The data set covers 15 crystals that contain lead. For each crystal it gives elastic constant C33, volume per atom, elastic constant C13 and Debye temperature, calculated with SevenNet-0 using SevenNet 0.13.0.

<table>
<tr><th>crystal</th><th>C33 (GPa)</th><th>volume per atom (Å³)</th><th>C13 (GPa)</th><th>elastic Debye temperature (K)</th></tr>
<tr><td>Pb2TeSe (P4/mmm)</td><td>100.7</td><td>32.919</td><td>14.2</td><td>170.48</td></tr>
<tr><td>Sr2TiPbO6 (P4/mmm)</td><td>257.1</td><td>13.955</td><td>70.3</td><td>475.47</td></tr>
<tr><td>SnPb3Se4 (P4/mmm)</td><td>98.7</td><td>29.530</td><td>13.2</td><td>169.80</td></tr>
<tr><td>SnPb3Te4 (P4/mmm)</td><td>100.1</td><td>34.811</td><td>7.9</td><td>171.93</td></tr>
<tr><td>WPb2TeO8 (I-4)</td><td>81.5</td><td>15.803</td><td>48.7</td><td>209.84</td></tr>
<tr><td>CsInPb2F6 (R3)</td><td>14.0</td><td>22.868</td><td>11.5</td><td>119.82</td></tr>
<tr><td>Cd3PbTe4 (R3m)</td><td>50.5</td><td>38.812</td><td>24.2</td><td>115.19</td></tr>
<tr><td>BaPbF6 (R-3m)</td><td>86.1</td><td>16.672</td><td>26.5</td><td>192.87</td></tr>
<tr><td>BaPbS2 (R-3m)</td><td>64.5</td><td>30.343</td><td>36.1</td><td>209.08</td></tr>
<tr><td>Ni3SnPbS2 (R-3m)</td><td>59.7</td><td>17.359</td><td>43.3</td><td>211.49</td></tr>
<tr><td>Rb2PbSeSO6 (R-3m)</td><td>32.6</td><td>19.174</td><td>16.4</td><td>179.12</td></tr>
<tr><td>MgPbSeS (R3m)</td><td>110.6</td><td>23.835</td><td>44.9</td><td>239.05</td></tr>
<tr><td>CsNaPb2F6 (R3)</td><td>35.5</td><td>20.753</td><td>25.8</td><td>156.31</td></tr>
<tr><td>CaHf2PbO6 (P4/mmm)</td><td>327.4</td><td>14.052</td><td>85.2</td><td>434.34</td></tr>
<tr><td>La2Cu2PbO6 (I4/mmm)</td><td>199.6</td><td>13.826</td><td>86.9</td><td>300.78</td></tr>
</table>

The Debye temperature ranges from 115.19 K for Cd3PbTe4 to 475.47 K for Sr2TiPbO6. Where the elastic constant C13 is higher, the Debye temperature is usually higher too. Compare Cd3PbTe4 with SnPb3Te4. The elastic constant C13 of Cd3PbTe4, 24.2 GPa, is higher than the 7.9 GPa of SnPb3Te4. The Debye temperature of Cd3PbTe4, 115.19 K, is lower than the 171.93 K of SnPb3Te4. This goes against the tendency. The mean Debye temperature is 319.91 K for the 5 crystals that contain oxygen. For the remaining crystals it is 175.60 K.